# Lattice parameter a and density of crystals of space group Fm-3m that contain oxygen, calculated values

For 11 crystals of space group Fm-3m that contain oxygen, the lattice parameter a and density were computed with PET-OMat-S in UPET. The table shows them. The mean atomic mass is not an output of the calculations but is fixed by the formula.

```
crystal     a (Å)  mean atomic mass (u)  density (g/cm³)
Ba2CaMoO6  8.4767                  50.7            5.525
Ba2CaOsO6  8.4567                  60.1            6.600
NaLaZr2O6  8.2826                  44.0            5.147
Ba2ZrFeO6  8.2630                  51.8            6.095
Sr2MnWO6   8.1582                  51.0            6.239
Sr2ZrFeO6  8.0681                  41.8            5.290
Sr2MgMoO6  7.9789                  39.1            5.119
Ca2ZrFeO6  7.9513                  32.3            4.271
CoGe2TeO6  7.9030                  42.8            5.757
Sr2TaAlO6  7.8613                  47.9            6.551
La2TiCoO6  7.8559                  48.1            6.584
```

- The density ranges from 4.271 g/cm³ for Ca2ZrFeO6 to 6.600 g/cm³ for Ba2CaOsO6.
- As a tendency, a higher density goes with a higher mean atomic mass.
- La2TiCoO6 and Ba2ZrFeO6 go against this. The density of La2TiCoO6 is higher (6.584 g/cm³ against 6.095 g/cm³), but its mean atomic mass is lower (48.1 u against 51.8 u).
- The heavier atoms of Ba2ZrFeO6 are outweighed by the room they take up: 14.10 Å³ per atom, against 12.12 Å³ for La2TiCoO6. Because density is mean atomic mass divided by volume per atom, Ba2ZrFeO6 ends up the less dense crystal.
- Sr2TaAlO6 is another exception. Its density is higher than that of Ba2CaMoO6 (6.551 g/cm³ against 5.525 g/cm³), yet its mean atomic mass is lower (47.9 u against 50.7 u).
- The volume per atom is 15.23 Å³ for Ba2CaMoO6 and 12.15 Å³ for Sr2TaAlO6. That difference explains why Ba2CaMoO6 is the less dense crystal despite its heavier atoms, since density is mean atomic mass divided by volume per atom.